## Log entry: formation energies of crystals that contain molybdenum

Calculated values, PBEsol in VASP: formation energies for 8 crystals that contain molybdenum, one row per crystal. Mean atomic masses follow from the formulas alone.

```
crystal   structure  formation energy (eV/atom)  mean atomic mass (u)
MoSO6        P4/mbm                     -1.0547                  28.0
Ti3MoN2        Imm2                     -1.2247                  44.6
VMoSe4           Pc                     -0.3428                  77.1
TiCoMo         Ima2                     -0.1923                  67.6
PdMoSi2        P2_1                     -0.4858                  64.6
Nb4WMo3      I4/mmm                     -0.1130                 105.4
Ta2MoSi6     I4/mmm                     -0.5347                  69.6
W3Mo5N8       P-3m1                     -0.5601                  71.5
```

I see a tendency for the formation energy to be higher where the mean atomic mass is higher. I note W3Mo5N8 as an exception. Against TiCoMo, it has the higher mean atomic mass (71.5 u against 67.6 u), while its formation energy is lower (-0.5601 eV/atom against -0.1923 eV/atom). I get the lowest formation energy for Ti3MoN2 (-1.2247 eV/atom) and the highest formation energy for Nb4WMo3 (-0.1130 eV/atom).